# Static permittivity, minimum optical phonon frequency, refractive index and effective electron mass of crystals of three elements

We calculated the static permittivity, minimum optical phonon frequency, refractive index and effective electron mass of 6 crystals of three elements with PBE, using VASP. The table collects the results.

```
crystal   structure  static relative permittivity  min. optical phonon at Γ (cm⁻¹)  long-wavelength refractive index  electron mass (mₑ)
HfTiO4       P2_1/m                            21                             53.1                             2.282                1.47
AlCuO2     P6_3/mmc                            10                             72.2                             2.348                0.66
Al2B3Sb5         C2                            14                             92.7                             3.710                0.31
MgZnO2         R-3m                            18                            151.2                             2.017                0.26
MgZnO2          R3m                             8                            120.5                             1.957                0.24
Ga3AlN4          Pm                            10                            137.6                             2.356                0.20
```

Crystals with a higher minimum optical phonon frequency mostly have a smaller effective electron mass. Compare MgZnO2 (R-3m) and MgZnO2 (R3m). The minimum optical phonon frequency of MgZnO2 (R-3m) is higher, 151.2 cm⁻¹ against 120.5 cm⁻¹, but its effective electron mass is larger: 0.26 mₑ against 0.24 mₑ. The effective electron mass ranges from 0.20 mₑ for Ga3AlN4 up to 1.47 mₑ for HfTiO4.